**Change in volume per atom, maximum gap near the Fermi level and distance to the site's neighbours across point defects in crystals that contain aluminium**

Tabulated are calculated change in volume per atom, maximum gap near the Fermi level and distance to the site's neighbours (PBEsol, Quantum ESPRESSO) for 16 point defects in crystals that contain aluminium.

| crystal | crystal structure | defect | change in volume (%) | max. gap near the Fermi level (eV) | mean distance to neighbours (Å) |
|---|---|---|---|---|---|
| Sc2AlIn3N6 | P3m1 | 16.7% Hg | 5.3 | 0.6 | 2.8187 |
| GaAl3N4 | Pm-3m | Sn-doped, cell of 32 atoms | 4.1 | 1.4 | 2.1368 |
| GaAlN2 | P3m1 | 12.5% Pb | 3.7 | 1.5 | 2.2093 |
| GaAlP2 | P3m1 | 16.7% Se | 3.5 | 0.7 | 2.4806 |
| LiAlO2 | P4_12_12 | Zn-doped, cell of 32 atoms | 2.9 | 3.9 | 2.0787 |
| AlCoO3 | R-3 | In-doped, cell of 40 atoms | 2.7 | 1.2 | 2.1115 |
| Al2Ga3InP6 | Pmm2 | Cd-doped, cell of 24 atoms | 1.4 | 1.1 | 2.5047 |
| Al2AsP | R3m | Mg-doped, +0.5% biaxial strain in the (0001) plane, cell of 28 atoms | 1.1 | 1.2 | 2.5393 |
| AlGa2N3 | P3m1 | 25% Zn | 0.9 | 1.4 | 1.9800 |
| Al3Ga2InN6 | P3m1 | 11.1% Mg | 0.8 | 1.5 | 2.0777 |
| AlGaIn3P5 | R3m | Hg-doped, cell of 40 atoms | 0.7 | 0.8 | 2.5376 |
| Ga3AlN4 | Cm | 16.7% Zn | 0.3 | 1.9 | 1.9830 |
| Sc2Al2In3N7 | R3m | 4.76% O | 0.3 | 1.6 | 2.2807 |
| Al5GaN6 | P3m1 | 5% Si | 0.1 | 3.1 | 1.7873 |
| ScAl3N4 | P3m1 | Si-doped, cell of 32 atoms | -0.7 | 3.1 | 1.7996 |
| LiAlH4 | Cmm2 | 12.5% O, +0.75% biaxial strain in the (110) plane | -6.1 | 2.3 | 1.7901 |

Sc2AlIn3N6 with 16.7% Hg has the largest distance to the site's neighbours (2.8187 Å), Al5GaN6 with 5% Si the smallest (1.7873 Å). A larger maximum gap near the Fermi level tends to go with a smaller distance to the site's neighbours.

An exception is Sc2Al2In3N7 with 4.76% O: its maximum gap near the Fermi level is larger than that of AlGa2N3 with 25% Zn (1.6 eV against 1.4 eV), yet its distance to the site's neighbours is larger (2.2807 Å against 1.9800 Å). Zn-doped LiAlO2 likewise departs from the trend relative to LiAlH4 with 12.5% O, combining a larger maximum gap near the Fermi level (3.9 eV vs. 2.3 eV) with a larger distance to the site's neighbours (2.0787 Å vs. 1.7901 Å). Averaged over the 4 crystals that contain phosphorus, the distance to the site's neighbours is 2.5156 Å. The remaining crystals average 2.0878 Å.